### Calculated lattice parameter c, band gap and mean nearest-neighbour distance of crystals with the wurtzite structure

We calculate the lattice parameter c, band gap and mean nearest-neighbour distance of 16 crystals with the wurtzite structure with r2SCAN, using VASP, and collect the results in the table below. Note the difference in origin: the calculations give the other values, while the formula gives the mean atomic mass.

\begin{tabular}{lrrrr}
\hline
crystal & c (Å) & mean atomic mass (u) & band gap (eV) & mean nearest-neighbour distance (Å) \\
\hline
HfN & 5.62 & 96 & 0.000 & 2.1143 \\
InBi & 7.84 & 162 & 0.000 & 2.9234 \\
PtS & 6.83 & 114 & 0.000 & 2.3146 \\
VN & 5.46 & 32 & 0.000 & 1.8599 \\
YSe & 8.19 & 84 & 0.000 & 2.7688 \\
PtGe & 8.28 & 134 & 0.000 & 2.4634 \\
GaBi & 7.37 & 139 & 0.000 & 2.7480 \\
CdO & 5.66 & 64 & 0.161 & 2.1999 \\
AuCl & 8.24 & 116 & 0.400 & 2.3198 \\
ZnO & 5.23 & 41 & 1.224 & 1.9746 \\
ZnTe & 7.09 & 96 & 1.842 & 2.6457 \\
ZnSe & 6.57 & 72 & 1.923 & 2.4524 \\
BeTe & 6.59 & 68 & 2.575 & 2.4494 \\
ZnS & 6.24 & 49 & 2.795 & 2.3326 \\
LiI & 7.37 & 67 & 5.130 & 2.7687 \\
LiCl & 6.20 & 21 & 6.768 & 2.3596 \\
\hline
\end{tabular}

In general, a larger mean nearest-neighbour distance goes with a larger lattice parameter c in this table. The tendency breaks for ZnTe and AuCl. With 2.6457 Å against 2.3198 Å, the mean nearest-neighbour distance of ZnTe is larger, yet its lattice parameter c (7.09 Å) is smaller than that of AuCl (8.24 Å). The mean nearest-neighbour distance is largest for InBi, at 2.9234 Å, and smallest for VN, at 1.8599 Å. Go down the group in ZnO 1.9746 Å, ZnS 2.3326 Å, ZnSe 2.4524 Å, ZnTe 2.6457 Å, and the mean nearest-neighbour distance increases each time. The mean nearest-neighbour distance is 2.3146 Å for PtS and 2.3198 Å for AuCl, almost equal. The lattice parameter c, however, is 6.83 Å for PtS and 8.24 Å for AuCl.